We used VASP with PBEsol to calculate the mean nearest-neighbour distance and density of 15 crystals of four elements. The table shows what came out. Only the mean atomic mass is not a calculated result here. It follows from the formula alone.

<table>
<tr><th>crystal</th><th>structure</th><th>mean atomic mass (u)</th><th>mean nearest-neighbour distance (Å)</th><th>density (g/cm³)</th></tr>
<tr><td>LiFePO4</td><td>I-4</td><td>22.54</td><td>1.6754</td><td>3.14</td></tr>
<tr><td>Na6AlGaF12</td><td>R-3m</td><td>23.13</td><td>2.0244</td><td>2.98</td></tr>
<tr><td>V4GeSnC4</td><td>P3m1</td><td>44.32</td><td>2.0202</td><td>5.56</td></tr>
<tr><td>BaSrCu2O4</td><td>P-1</td><td>52.00</td><td>2.0393</td><td>5.71</td></tr>
<tr><td>AlGa3As2P2</td><td>Cmm2</td><td>55.99</td><td>2.3907</td><td>4.34</td></tr>
<tr><td>Ta5NbMn2S12</td><td>P321</td><td>74.61</td><td>2.3251</td><td>7.75</td></tr>
<tr><td>Cs2InBiCl6</td><td>P4/mmm</td><td>80.23</td><td>2.9305</td><td>3.94</td></tr>
<tr><td>Al3CuPtIr</td><td>P4mm</td><td>88.63</td><td>2.5905</td><td>10.87</td></tr>
<tr><td>In2CuAgSe4</td><td>I-4</td><td>89.62</td><td>2.4781</td><td>5.80</td></tr>
<tr><td>MgCd4HgSe6</td><td>Cm</td><td>95.70</td><td>2.6175</td><td>5.67</td></tr>
<tr><td>HfTiNi2Sn2</td><td>P-4m2</td><td>96.86</td><td>2.5735</td><td>9.13</td></tr>
<tr><td>LuAu2B2C</td><td>I4/mmm</td><td>100.42</td><td>1.9449</td><td>12.51</td></tr>
<tr><td>Mg3Zn4InPt4</td><td>Pmm2</td><td>102.46</td><td>2.6535</td><td>10.59</td></tr>
<tr><td>In4Te2SeS</td><td>I-4m2</td><td>103.19</td><td>2.8428</td><td>6.50</td></tr>
<tr><td>SnPbTeSe</td><td>Pm</td><td>133.12</td><td>2.9513</td><td>7.28</td></tr>
</table>

The mean nearest-neighbour distance ranges from 1.6754 Å for LiFePO4 up to 2.9513 Å for SnPbTeSe. In general, the mean nearest-neighbour distance and the mean atomic mass go up together, although not in every case. AlGa3As2P2 and LuAu2B2C depart from this pattern. The mean nearest-neighbour distance is larger for AlGa3As2P2 (2.3907 Å) than for LuAu2B2C (1.9449 Å), yet the mean atomic mass of AlGa3As2P2, at 55.99 u, is lower than the 100.42 u found for LuAu2B2C. Although Cs2InBiCl6 and SnPbTeSe are very close in mean nearest-neighbour distance, at 2.9305 Å and 2.9513 Å, their mean atomic masses of 80.23 u and 133.12 u are far apart.